# Computed mean nearest-neighbour distance and density for a set of crystals of space group P6_3/mmc

We begin with a table of 9 crystals of space group P6_3/mmc and their mean nearest-neighbour distance and density. The values come from calculations with MACE-MPA-0, carried out in MACE. The column with the mean atomic mass is not calculated. Its values follow from the formula of each crystal.

```
crystal	mean nearest-neighbour distance (Å)	density (g/cm³)	mean atomic mass (u)
DyMg2	3.275	4.43	70.37
BaCO3	1.596	4.48	39.47
Ti2CS	2.252	4.62	34.95
Nb4VS8	2.441	4.79	52.23
LuAlO3	1.938	7.30	49.99
MnFeGe	2.434	8.14	61.14
AuPbO2	2.122	9.57	109.04
ZnPb3	3.373	9.99	171.74
Ta3AlC2	2.290	12.50	98.98
```

Crystals with a higher density tend to have a higher mean atomic mass as well. The tendency is not without exceptions. Compare LuAlO3 with DyMg2: the density of LuAlO3, 7.30 g/cm³, is higher than the 4.43 g/cm³ of DyMg2, and yet the mean atomic mass of LuAlO3, 49.99 u, is lower than that of DyMg2, 70.37 u. Density is the mean atomic mass divided by the volume per atom. The atoms of DyMg2 are heavier than those of LuAlO3, but they also take up more room, 26.357 Å³ against 11.373 Å³, and this is why DyMg2 ends up less dense.